**A comparison of density, density of states near the Fermi level and mean nearest-neighbour distance among crystals that contain nitrogen**

The entries of the following table give the density, density of states near the Fermi level and mean nearest-neighbour distance of 14 crystals that contain nitrogen, as computed with PBE in SIESTA. Unlike the other columns, the mean atomic mass does not come from the calculations. It is fixed by the formula of each crystal. Compared with measurement, PBE generally overestimates volumes slightly, which leads to slightly low densities.

| crystal | density (g/cm³) | DOS within 0.2 eV of the Fermi level (states/eV per atom) | mean atomic mass (u) | mean nearest-neighbour distance (Å) |
|---|---|---|---|---|
| In4As3N (Cmmm) | 6.7 | 0.5 | 87 | 2.680 |
| Ta2NbN3 (P-6m2) | 12.5 | 0.1 | 83 | 2.235 |
| TaWCN (Cm) | 15.0 | 0.1 | 98 | 2.193 |
| ZrTi3N4 (Pm-3m) | 5.8 | 0.4 | 36 | 2.184 |
| TaMo3N4 (P-3m1) | 10.5 | 0.4 | 66 | 2.180 |
| WMoN2 (Imm2) | 12.4 | 0.5 | 77 | 2.175 |
| Ti2Nb3CN4 (Immm) | 7.0 | 0.4 | 44 | 2.171 |
| Ti2Ta2CN3 (Pmm2) | 10.2 | 0.4 | 64 | 2.154 |
| VWN2 (Pmm2) | 11.4 | 0.5 | 66 | 2.130 |
| VWN (P4/nmm) | 12.2 | 0.4 | 83 | 2.124 |
| NbCrN2 (Pmm2) | 7.5 | 0.5 | 43 | 2.124 |
| VMoN2 (P3m1) | 7.7 | 0.4 | 44 | 2.111 |
| ZrTiVN3 (I4mm) | 6.2 | 0.6 | 39 | 2.079 |
| AlB3As2N2 (P3m1) | 4.3 | 0.0 | 30 | 1.778 |

Sorting the crystals by mean atomic mass reveals a general tendency for the density to be higher where the mean atomic mass is higher. Comparing In4As3N with TaMo3N4 shows a departure from the tendency: In4As3N has the higher mean atomic mass (87 u versus 66 u) but the lower density (6.7 g/cm³ versus 10.5 g/cm³).

Density is the mean atomic mass divided by the volume per atom. For In4As3N the mean atomic mass is higher than for TaMo3N4, but the volume per atom is larger still in proportion, 21.6 Å³ against 10.3 Å³. This is why In4As3N is the less dense crystal. Among all entries, the highest density is found for TaWCN and the lowest density for AlB3As2N2, with values of 15.0 g/cm³ and 4.3 g/cm³ respectively.